# Values of minimum optical phonon frequency, lattice parameter a, maximum zone-centre phonon frequency without LO shift and lattice parameter b for a set of crystals of space group Pmmm that contain sulfur

Below are the minimum optical phonon frequency, lattice parameter a, maximum zone-centre phonon frequency without LO shift and lattice parameter b of 9 crystals of space group Pmmm that contain sulfur. None of these numbers comes from experiment. They were all calculated in UPET at the PET-MAD-S 1.6 level.

| crystal | min. optical phonon at Γ (cm⁻¹) | a (Å) | max. phonon at Γ, no LO shift (cm⁻¹) | b (Å) |
|---|---|---|---|---|
| Na6CS | -72 | 4.82 | 343.66 | 5.2142 |
| Ge4SeS3 | -151 | 3.87 | 211.53 | 5.4797 |
| Ge3SnS4 | -157 | 3.90 | 227.59 | 5.5344 |
| CdHg2SnS4 | -75 | 3.95 | 238.78 | 5.5517 |
| Ge4Se3S | -149 | 3.95 | 185.28 | 5.5896 |
| Hg4SeS3 | -148 | 3.94 | 228.57 | 5.6453 |
| Mg2Sn2Te3S | -159 | 4.23 | 238.26 | 6.1300 |
| Pb4Se3S | -46 | 4.33 | 173.70 | 6.1371 |
| Cd2Sn2Te3S | -73 | 4.25 | 155.68 | 6.2032 |

Start with the extremes. Na6CS has the largest lattice parameter a in the table, at 4.82 Å. Ge4SeS3 has the smallest, at 3.87 Å. There is a trend here. As the minimum optical phonon frequency goes up, the lattice parameter a tends to go up too. Expect some exceptions. Here is a case that breaks the rule. Hg4SeS3 has a minimum optical phonon frequency of -148 cm⁻¹, Mg2Sn2Te3S one of -159 cm⁻¹. So the minimum optical phonon frequency is higher for Hg4SeS3. Its lattice parameter a is 3.94 Å, though, and that is smaller than 4.23 Å for Mg2Sn2Te3S. Look at the 3 crystals that contain germanium. On average their lattice parameter a is 3.91 Å. For all the others it is 4.25 Å. Phonon frequencies should be real. Where the table shows a negative value, the frequency is in fact imaginary. That is the sign of a structure that is not stable in this form.